### Computed band gap, effective electron mass, volume per atom and lattice parameter c of crystals of space group P-3

For 6 crystals of space group P-3, I calculated the band gap, effective electron mass, volume per atom and lattice parameter c with PBEsol in GPAW, and the results are in the table below.

```json
[
  {"crystal": "Na2TeO3", "band gap (eV)": 3.3, "electron mass (mₑ)": 1.1, "volume per atom (Å³)": 15.00, "c (Å)": 6.2579},
  {"crystal": "K2SnF6", "band gap (eV)": 5.4, "electron mass (mₑ)": 0.7, "volume per atom (Å³)": 15.52, "c (Å)": 4.6314},
  {"crystal": "KNa3Te2O6", "band gap (eV)": 3.5, "electron mass (mₑ)": 1.5, "volume per atom (Å³)": 16.05, "c (Å)": 6.3641},
  {"crystal": "K3NaSe2O6", "band gap (eV)": 4.3, "electron mass (mₑ)": 1.4, "volume per atom (Å³)": 17.07, "c (Å)": 6.6527},
  {"crystal": "K3NaTe2O6", "band gap (eV)": 3.5, "electron mass (mₑ)": 1.2, "volume per atom (Å³)": 18.01, "c (Å)": 6.7150},
  {"crystal": "K2TeO3", "band gap (eV)": 3.5, "electron mass (mₑ)": 1.1, "volume per atom (Å³)": 19.75, "c (Å)": 6.9705}
]
```

Of all the crystals here, K2TeO3 has the largest volume per atom (19.75 Å³) and Na2TeO3 the smallest (15.00 Å³). Broadly speaking, a crystal with a larger lattice parameter c also has a larger volume per atom, but the pattern is not strict. Against this, Na2TeO3 has a larger lattice parameter c than K2SnF6 (6.2579 Å against 4.6314 Å), while its volume per atom is smaller: 15.00 Å³ against 15.52 Å³.

With PBEsol, the calculated band gaps usually come out smaller than the measured values.